### Results: volume per atom, minimum direct gap and density of crystals that contain gallium

All 10 crystals that contain gallium in the table were calculated in Quantum ESPRESSO with PBE+D3(BJ), and the volume per atom, minimum direct gap and density given are the resulting values.

```
crystal     structure  volume per atom (Å³)  minimum direct gap (eV)  density (g/cm³)
NaGaBr4          Cmcm                  33.1                     3.45            3.445
GaCuTe2         I-42d                  27.1                     0.37            5.948
AlGaSbAs         P3m1                  25.7                     0.28            4.743
GaInS2         P6_3mc                  23.7                     0.97            4.350
GaAs      zinc blende                  22.9                     0.42            5.248
GaCuSe2         I-42d                  21.7                     0.16            5.580
GaP       zinc blende                  20.2                     1.82            4.132
Ga4N3Cl3           Cm                  19.2                     2.14            3.701
GaBSbP            R3m                  19.0                     1.21            5.089
LiGaH4O4         P2/m                   7.6                     3.45            3.153
```

There is a general tendency here: where the minimum direct gap is larger, the density is usually lower. This does not hold for GaAs and AlGaSbAs. The minimum direct gap of GaAs is larger (0.42 eV against 0.28 eV), but its density of 5.248 g/cm³ is higher than the 4.743 g/cm³ of AlGaSbAs.